This table gives calculated values of elastic constant C11 and elastic constant C12 for 18 crystals that contain tin. The calculations were done with SevenNet-l3i5 in SevenNet.

| crystal | C11 (GPa) | C12 (GPa) |
|---|---|---|
| TaGe3Sn4 (P3m1) | 53.91 | 39.1 |
| Ti4AlW2Sn (R-3m) | 193.26 | 136.4 |
| MoGeSnC (P3m1) | 115.94 | 78.5 |
| MgHgGeSnO6 (R3) | 265.62 | 119.2 |
| Zr10AlIn6Sn (P-31m) | 144.84 | 76.0 |
| TiSiSn2O8 (I-4m2) | 282.66 | 97.8 |
| AuPdSn4 (P4/mmm) | 71.51 | 61.1 |
| Au8Sn (I4/mmm) | 116.43 | 116.0 |
| ZrTiSn2O6 (P4/mmm) | 260.28 | 137.6 |
| ZrSnPb2O6 (P4/mmm) | 246.91 | 119.3 |
| Sn2SeS (P4/mmm) | 82.84 | 58.2 |
| TiGe2SnO6 (P4/mmm) | 285.38 | 165.3 |
| Zr2SnPbO6 (P4/mmm) | 292.50 | 83.3 |
| Fe2PtSn (F-43m) | 120.72 | 136.2 |
| InCuSn (P3m1) | 54.67 | 49.5 |
| SnS2 (Fd-3m) | 53.17 | 27.5 |
| TiSnPb2O6 (P4mm) | 170.18 | 86.9 |
| Ba2SnPbO6 (I4/m) | 204.83 | 75.6 |

- Of the crystals in the table, Zr2SnPbO6 has the highest elastic constant C11, at 292.50 GPa, and SnS2 has the lowest, at 53.17 GPa.
- There is a tendency here: the higher the elastic constant C12, the higher the elastic constant C11. It does not hold for every pair.
- Not every pair follows this. The elastic constant C11 of Ti4AlW2Sn (193.26 GPa) is lower than that of Zr2SnPbO6 (292.50 GPa), even though Ti4AlW2Sn has a higher elastic constant C12, 136.4 GPa against 83.3 GPa.